Films that contain gallium, band gap, ionisation energy and electron affinity

This table holds the calculated band gap, ionisation energy and electron affinity of 13 films that contain gallium. The calculations were done in VASP 6.6.1 at the r2SCAN level. All calculations start from structures relaxed beforehand with PBE.

| crystal | crystal structure | film | band gap (eV) | ionisation energy (eV) | electron affinity (eV) |
|---|---|---|---|---|---|
| AlGa2In2P5(11-20) | R3m | 4.0 Å | 2.2 | 5.875 | 3.6 |
| Ga5As2P3(100) | I-4m2 | 4.0 Å | 2.0 | 5.532 | 3.5 |
| AlGa2InP4(010) | Cm | 9.9 Å | 1.8 | 5.688 | 3.9 |
| GaN(110) | zinc blende | 9.6 Å | 1.8 | 5.999 | 4.2 |
| GaIn4As3P2(100) | Imm2 | 4.2 Å | 1.6 | 5.394 | 3.8 |
| Al4Ga2As3P3(100) | – | 8 Å, P at the surface | 1.5 | 5.683 | 4.1 |
| Al2GaP3(010) | Imm2 | 17.5 Å | 1.5 | 5.800 | 4.3 |
| GaCuSeS(010) | Cc | 7.8 Å | 1.4 | 5.396 | 4.0 |
| Al2Ga2InSb5(11-20) | R3m | 4.5 Å | 1.4 | 5.173 | 3.8 |
| GaIn5As6(010) | Cm | 13.0 Å | 0.8 | 5.072 | 4.3 |
| Ga2In3P5(100) | I-4m2 | 6.1 Å | 0.7 | 5.376 | 4.7 |
| GaAlSb2(11-20) | P3m1 | 6.6 Å | 0.7 | 5.212 | 4.5 |
| GaIn2Sb2As(010) | Imm2 | 13.5 Å | 0.2 | 4.638 | 4.5 |

On the whole, a higher ionisation energy tends to come with a larger band gap. Al2GaP3(010) and Ga5As2P3(100) go against this tendency. With an ionisation energy of 5.800 eV, Al2GaP3(010) is above Ga5As2P3(100) (5.532 eV), while the band gap of Al2GaP3(010), 1.5 eV, is smaller than that of Ga5As2P3(100), 2.0 eV. The ionisation energy is highest for GaN(110) (5.999 eV) and lowest for GaIn2Sb2As(010) (4.638 eV).